For each of 10 point defects in crystals that contain tungsten, we calculated the density of states near the Fermi level and change in volume per atom with PBEsol, using VASP, and the results are collected in the table below.

| crystal | crystal structure | defect | DOS within 0.4 eV of the Fermi level (states/eV per atom) | change in volume (%) |
|---|---|---|---|---|
| W3Mo | Cmmm | 16.7% Zr | 0.6 | 3.3 |
| TiWN2 | P-6m2 | 25% C | 0.4 | 1.4 |
| ReW2O9 | Cmmm | Ta-doped, cell of 24 atoms | 0.1 | 1.2 |
| TaWN2 | Pmm2 | 16.7% O | 0.5 | 0.7 |
| WC | WC type | F-doped, −1.5% biaxial strain in the (0001) plane, cell of 36 atoms | 0.2 | 0.6 |
| TaW3C4 | Pmm2 | B-doped, cell of 32 atoms | 0.4 | 0.6 |
| PtWMo2 | Amm2 | Nb-doped, cell of 32 atoms | 0.8 | 0.5 |
| Ti2Al9W | P4/mmm | Ta-doped, cell of 24 atoms | 0.6 | 0.2 |
| WMo3N4 | P-3m1 | Ti-doped, cell of 32 atoms | 0.4 | −0.4 |
| HfWO5 | Pm | 5% N | 0.2 | −0.7 |

The change in volume per atom and the density of states near the Fermi level seem to vary independently in this set of crystals, with no clear pattern linking them. At one end of the range is W3Mo with 16.7% Zr, whose change in volume per atom is largest in the table at 3.3 %, and at the other end is HfWO5 with 5% N, whose change in volume per atom is smallest, at −0.7 %.